# Formation energy, Debye temperature, shear modulus and Poisson's ratio for a set of crystals that contain scandium

The table below gives the calculated formation energy, Debye temperature, shear modulus and Poisson's ratio of 11 crystals that contain scandium, obtained with PET-OMat-S in UPET.

| crystal | structure | formation energy (eV/atom) | elastic Debye temperature (K) | shear modulus (GPa) | Poisson's ratio |
|---|---|---|---|---|---|
| Sc3SnN | Pm-3m | −1.1935 | 462.09 | 67 | 0.23 |
| ScAl2InN4 | Ama2 | −1.0614 | 586.82 | 75 | 0.29 |
| Sc3HfRu8 | R3m | −0.3392 | 303.50 | 50 | 0.38 |
| Sc4AlN5 | C2/m | −1.7674 | 867.19 | 144 | 0.21 |
| Sc4Fe3CoRh4 | P2/m | −0.5322 | 370.73 | 57 | 0.29 |
| Sc6Al3Ga2InN12 | P-1 | −1.2024 | 714.78 | 113 | 0.26 |
| Sc4As3P | Pm-3m | −1.3915 | 416.49 | 53 | 0.24 |
| Sc3AlIn2N6 | Cm | −1.0269 | 649.26 | 113 | 0.24 |
| Sc3AlGa4As8 | Pm | −0.4933 | 221.45 | 16 | 0.37 |
| YSc4N5 | I4/mmm | −1.8888 | 787.27 | 140 | 0.19 |
| YSc2AlN4 | I4/mmm | −1.5771 | 769.73 | 131 | 0.21 |

On the whole, the formation energy is higher where the Poisson's ratio is higher. One exception is Sc6Al3Ga2InN12, whose Poisson's ratio of 0.26 is higher than the 0.24 of Sc3AlIn2N6, whilst its formation energy, −1.2024 eV/atom, is lower than −1.0269 eV/atom. The 7 crystals that contain nitrogen have a mean formation energy of −1.3882 eV/atom, against −0.6890 eV/atom for the rest. The formation energy ranges from −1.8888 eV/atom for YSc4N5 to −0.3392 eV/atom for Sc3HfRu8.